The table below lists the gap between filled and empty levels and defect formation energy of 7 oxygen interstitials in crystals that contain oxygen, all calculated with PBEsol in GPAW.

| crystal | crystal structure | defect | gap between filled and empty levels (eV) | defect formation energy (eV) |
|---|---|---|---|---|
| SnO2 | P4_2/mnm | O interstitial, cell of 25 atoms | 0.980 | 4.88 |
| Si2GeSnO8 | Cmm2 | O interstitial, cell of 25 atoms | 2.678 | 2.73 |
| GeSn3O8 | Immm | O interstitial, cell of 25 atoms | 1.057 | 2.23 |
| ZnO | Imm2 | O interstitial, −4.5% biaxial strain in the (110) plane, cell of 33 atoms | 0.795 | 2.10 |
| Zn3AlInO6 | R3m | O interstitial, cell of 34 atoms | 0.986 | 1.68 |
| Ba2CuClO2 | R-3m | O interstitial, cell of 25 atoms | 0.408 | -0.70 |
| Ca3SiO | Imma | O interstitial, cell of 31 atoms | 0.250 | -3.90 |

The defect formation energy and the gap between filled and empty levels tend to rise together in this table, although not without exception. Compare the O interstitial in SnO2 with the O interstitial in GeSn3O8. Although the O interstitial in SnO2 has the higher defect formation energy of the two (4.88 eV and 2.23 eV), its gap between filled and empty levels of 0.980 eV is smaller than the 1.057 eV of the O interstitial in GeSn3O8. All defects here are neutral. Their energies refer to atoms exchanged with the pure elements.